The table holds calculated net spin moments per atom. It covers 7 crystals of space group Imma. The calculations used PBEsol in FLEUR. Before these calculations, the structures were relaxed with PBE. Unlike the other columns, the mean atomic mass follows from the formula.

```
crystal   mean atomic mass (u)  net moment per atom (μB)
FeCo                        57                       2.2
MnFeAgO4                    40                       1.0
MnAlInCo                    64                       0.6
MgV2O4                      27                       0.6
LiMnFeO4                    26                       0.8
ZrNbMn                      80                       0.0
CoRh                        81                       1.1
```

FeCo has the largest net spin moment per atom in the table, 2.2 μB. ZrNbMn has the smallest net spin moment per atom, 0.0 μB. In this table the mean atomic mass and the net spin moment per atom show no clear relation. A close mean atomic mass does not imply a close net spin moment per atom. For ZrNbMn the values are 80 u and 0.0 μB. For CoRh they are 81 u and 1.1 μB. For the 3 crystals that contain iron, the net spin moment per atom averages 1.3 μB. The remaining crystals average 0.6 μB.